Maximum gap near the Fermi level and maximum atomic spin moment of point defects in crystals that contain sodium

For 14 point defects in crystals that contain sodium, the maximum gap near the Fermi level and maximum atomic spin moment given below were obtained from PBEsol calculations performed in VASP 6.6.1.

| crystal | crystal structure | defect | max. gap near the Fermi level (eV) | max. spin moment of an atom (μB) |
|---|---|---|---|---|
| Na6MnTe4 | P6_3mc | 12.5% Sb | 0.79 | 4.07 |
| NaCrS2 | R-3m | Ni-doped, cell of 28 atoms | 0.41 | 2.84 |
| NaBiSe2 | R3m | Se interstitial, cell of 33 atoms | 0.23 | 0.62 |
| Na2Cu2TeO6 | C2/m | Na-on-Cu antisite, cell of 33 atoms | 0.69 | 0.52 |
| NaNbO3 | R3c | 16.7% N | 0.92 | 0.49 |
| NaLi3H8N4 | I-4 | Li vacancy (6-fold site), cell of 31 atoms | 1.80 | 0.32 |
| NaS | Cmcm | 25% Ca, +1.5% biaxial strain in the (11-20) plane | 0.55 | 0.26 |
| NaNO3 | R-3c | 25% Si | 2.54 | 0.25 |
| Na2PdC2 | P-3m1 | B-doped, −2% biaxial strain in the (0001) plane, cell of 30 atoms | 0.43 | 0.24 |
| Na2CO3 | C2/m | 12.5% B | 3.85 | 0.24 |
| Na6WSnO8 | P2 | Na vacancy (site 2 of 6), cell of 31 atoms | 2.85 | 0.23 |
| Cs2NaCl3 | P-3m1 | Na vacancy, cell of 23 atoms | 4.73 | 0.10 |
| NaBiF6 | Fm-3m | Na vacancy, cell of 31 atoms | 2.86 | 0.09 |
| K4NaCl5 | Immm | K vacancy (site 2 of 2), cell of 29 atoms | 5.07 | 0.07 |

Crystals with a larger maximum atomic spin moment tend to have a smaller maximum gap near the Fermi level. NaNbO3 with 16.7% N and B-doped Na2PdC2 run counter to this trend. The maximum atomic spin moment is 0.49 μB for NaNbO3 with 16.7% N and 0.24 μB for B-doped Na2PdC2, whereas the maximum gap near the Fermi level is 0.92 eV and 0.43 eV, so that the maximum gap near the Fermi level of NaNbO3 with 16.7% N is larger despite its larger maximum atomic spin moment.